The Young's modulus, elastic constant C11 and elastic constant C12 in the following table are calculated values. They were obtained with PET-OMAD-S in UPET for 10 crystals that contain magnesium.

```json
[
  {"crystal": "Mg3Pb3SeS5", "structure": "P3m1", "Young's modulus (GPa)": 88.2, "C11 (GPa)": 97.2, "C12 (GPa)": 38},
  {"crystal": "Mg2HgO3", "structure": "I4/mmm", "Young's modulus (GPa)": 131.0, "C11 (GPa)": 251.2, "C12 (GPa)": 77},
  {"crystal": "Mg3ZnHg2Se6", "structure": "P3m1", "Young's modulus (GPa)": 35.7, "C11 (GPa)": 67.5, "C12 (GPa)": 43},
  {"crystal": "Mg2Zn3CdSe5S", "structure": "P3m1", "Young's modulus (GPa)": 49.0, "C11 (GPa)": 79.1, "C12 (GPa)": 42},
  {"crystal": "Mg3Cd3Se5S", "structure": "P3m1", "Young's modulus (GPa)": 37.0, "C11 (GPa)": 68.8, "C12 (GPa)": 44},
  {"crystal": "MgTe", "structure": "zinc blende", "Young's modulus (GPa)": 25.3, "C11 (GPa)": 46.5, "C12 (GPa)": 37},
  {"crystal": "MgAgSn", "structure": "half-Heusler", "Young's modulus (GPa)": 50.2, "C11 (GPa)": 76.8, "C12 (GPa)": 52},
  {"crystal": "LaMg3", "structure": "Fm-3m", "Young's modulus (GPa)": 44.5, "C11 (GPa)": 45.6, "C12 (GPa)": 29},
  {"crystal": "MgH2", "structure": "rutile", "Young's modulus (GPa)": 76.6, "C11 (GPa)": 71.0, "C12 (GPa)": 45},
  {"crystal": "Mg8TeSe4S3", "structure": "R-3m", "Young's modulus (GPa)": 103.4, "C11 (GPa)": 119.6, "C12 (GPa)": 36}
]
```

With 131.0 GPa, the Young's modulus of Mg2HgO3 is the highest in this table. The Young's modulus of MgTe, 25.3 GPa, is the lowest. If you compare the Young's modulus and the elastic constant C11 column, you will see that a higher Young's modulus mostly goes with a higher elastic constant C11. LaMg3 and Mg3ZnHg2Se6 go against this tendency. The Young's modulus is 44.5 GPa for LaMg3 and 35.7 GPa for Mg3ZnHg2Se6, so it is higher for LaMg3, but the elastic constant C11 of LaMg3 is lower: 45.6 GPa compared with 67.5 GPa.